Films that contain aluminium and their ionisation energy, band gap and electron affinity

The table below lists the ionisation energy, band gap and electron affinity of 10 films that contain aluminium, calculated with HSE06 in VASP 6.6.1. The crystal structures were relaxed beforehand with another method, LDA.

```
crystal         crystal structure    film  ionisation energy (eV)  band gap (eV)  electron affinity (eV)
AlP(110)              zinc blende   9.6 Å                     6.2           1.67                   4.535
InAlN2(110)                 I-42d   6.6 Å                     5.9           2.16                   3.771
AlAs(10-10)              wurtzite  13.8 Å                     5.8           2.14                   3.630
AlBAs2(11-20)                 R3m  12.8 Å                     5.1           0.79                   4.328
AlInAsP(11-20)                R3m   4.0 Å                     6.0           2.59                   3.398
Al3BAs4(11-20)                R3m   5.8 Å                     5.0           0.50                   4.521
ScAlN2(11-20)               P-6m2   7.0 Å                     4.0           2.07                   1.923
Al2SbAs(11-20)                R3m   6.2 Å                     5.5           0.60                   4.884
NbAlO4(010)                  Cmmm   9.7 Å                     8.1           2.89                   5.227
GaAlAs2(11-20)                R3m  10.0 Å                     5.6           1.36                   4.198
```

The largest band gap in the table belongs to NbAlO4(010) (2.89 eV), the smallest to Al3BAs4(11-20) (0.50 eV). Compare the ionisation energy and band gap columns: a higher ionisation energy tends to go with a larger band gap. ScAlN2(11-20) and Al2SbAs(11-20) break the rule: Al2SbAs(11-20) has a higher ionisation energy (5.5 eV against 4.0 eV) and still a smaller band gap (0.60 eV against 2.07 eV). Mean band gap: 1.33 eV for the 6 crystals that contain arsenic, 2.20 eV for all others.